## Minimum direct gap, ionisation energy and electron affinity of films that contain tellurium

The minimum direct gap, ionisation energy and electron affinity of 7 films that contain tellurium were computed with RPBE in SIESTA. The table collects the results. Before these calculations, the structures were relaxed with PBEsol.

| crystal | crystal structure | film | minimum direct gap (eV) | ionisation energy (eV) | electron affinity (eV) |
|---|---|---|---|---|---|
| KAg2SbTe4(100) | I-42m | 14.6 Å | 0.601 | 3.851 | 3.330 |
| ReMoTe2S2(110) | Imm2 | 10.0 Å | 0.355 | 4.453 | 4.254 |
| GeTe(11-20) | R3m | 6.2 Å | 0.697 | 4.468 | 3.965 |
| Mg5TeS4(11-20) | R-3m | 3.8 Å | 2.115 | 4.979 | 2.864 |
| ZnCdHgTe3(100) | Imm2 | 4.5 Å | 2.066 | 5.053 | 2.987 |
| LiGaTe2(11-20) | R3m | 6.5 Å | 1.102 | 5.186 | 4.084 |
| CdHgTeSe(11-20) | R3m | 4.5 Å | 1.867 | 5.250 | 3.383 |

Mg5TeS4(11-20) has the largest minimum direct gap, at 2.115 eV, and ReMoTe2S2(110) the smallest, at 0.355 eV. Where the minimum direct gap is larger, the electron affinity is usually smaller. LiGaTe2(11-20) and KAg2SbTe4(100) go against this tendency. The minimum direct gap of LiGaTe2(11-20) is larger (1.102 eV against 0.601 eV), yet its electron affinity is larger (4.084 eV against 3.330 eV).